Here we look at 13 crystals that contain titanium. Their density, mean nearest-neighbour distance and formation energy were calculated in CP2K with PBEsol, and the table below shows the results.

```
crystal	density (g/cm³)	mean nearest-neighbour distance (Å)	formation energy (eV/atom)
TiWSi2Ge2 (F222)	8.153	2.554	-0.2881
Zr3TiRe8 (P3m1)	14.952	2.715	-0.3030
Ti3WSi2Ge2 (Pm)	7.200	2.623	-0.3738
TiNbGe4 (F222)	7.367	2.651	-0.4420
Ti3SiB2 (P6_3/mmc)	4.160	2.281	-0.5021
TiNbSiC (R3m)	5.616	2.272	-0.6576
TiW3C2N2 (P3m1)	13.442	2.152	-0.6848
Ti2AlN (R3m)	4.380	2.252	-1.3152
Ti2SnO6 (C222)	2.723	1.821	-2.3455
TiGeO4 (Pmn2_1)	5.071	1.916	-2.3765
Hf2TiGeO8 (P2/m)	7.489	1.968	-2.9891
Sr2HfTiO6 (I4/m)	6.511	2.106	-3.4003
Hf3TiO8 (I-42m)	9.256	1.969	-3.5521
```

The formation energy is highest for TiWSi2Ge2, at -0.2881 eV/atom, and lowest for Hf3TiO8, at -3.5521 eV/atom. If you plot the mean nearest-neighbour distance against the formation energy, most points follow a rising trend, so a higher formation energy usually means a larger mean nearest-neighbour distance. Contrary to this tendency, Ti2SnO6 has a higher formation energy than Sr2HfTiO6 (-2.3455 eV/atom against -3.4003 eV/atom), while its mean nearest-neighbour distance is smaller (1.821 Å against 2.106 Å). For the 3 crystals in the table that contain hafnium, the formation energy averages -3.3138 eV/atom. The other crystals have a mean formation energy of -0.9289 eV/atom.